Formation energy and elastic constant C11 of crystals of space group P4/mmm that contain copper: calculated values

Using GPAW with PBE, I calculated the formation energy and elastic constant C11 of 14 crystals of space group P4/mmm that contain copper, and these are the values.

\begin{tabular}{lrr}
\hline
crystal & formation energy (eV/atom) & C11 (GPa) \\
\hline
NaCuF2 & -1.72 & 72.48 \\
NaCuCl2 & -1.01 & 54.05 \\
NaCuBr2 & -0.85 & 47.60 \\
CuSnPF & -0.67 & 91.90 \\
NaCuI2 & -0.62 & 40.84 \\
CuPbPF & -0.59 & 64.59 \\
CuGePF & -0.54 & 113.44 \\
CuAgCl2 & -0.30 & 56.42 \\
NiCu & 0.06 & 274.29 \\
NbCu & 0.08 & 233.40 \\
InCu & 0.13 & 74.73 \\
CuMo & 0.24 & 344.86 \\
CuIr & 0.28 & 353.93 \\
CuRe & 0.39 & 393.28 \\
\hline
\end{tabular}

In general, where the elastic constant C11 is higher, the formation energy tends to be higher too. Compared with NaCuI2, NaCuF2 has a higher elastic constant C11 (72.48 GPa against 40.84 GPa) and still a formation energy that is lower (-1.72 eV/atom against -0.62 eV/atom). The elastic constant C11 ranges from 40.84 GPa for NaCuI2 to 393.28 GPa for CuRe. The mean elastic constant C11 is 53.74 GPa for the 4 crystals that contain sodium and 200.08 GPa for the remaining ones.